I ran PBEsol calculations in Quantum ESPRESSO for 8 crystals of space group R3 and collected their density and maximum atomic spin moment in the table below.

```
crystal    density (g/cm³)  max. spin moment of an atom (μB)
TiV2RuO6               5.8                               1.3
FeCo3Si4               6.8                               0.3
V2AlGaO6               5.1                               1.5
Cr2AlCuS6              3.9                               2.2
CrAl3O6                4.3                               2.4
ZrTiMn2O6              5.1                               3.9
Co3RuSi4               7.2                               0.3
MnCr3Si4               5.8                               1.0
```

Crystals with a higher density tend to have a smaller maximum atomic spin moment, though not in every case. An example against the trend: ZrTiMn2O6 has a higher density than Cr2AlCuS6, 5.1 g/cm³ compared with 3.9 g/cm³, and still a larger maximum atomic spin moment, 3.9 μB compared with 2.2 μB. I split the table into the 3 crystals that contain silicon and the remainder. The mean density is 6.6 g/cm³ in the first group and 4.8 g/cm³ in the second. The density ranges from 3.9 g/cm³ for Cr2AlCuS6 to 7.2 g/cm³ for Co3RuSi4.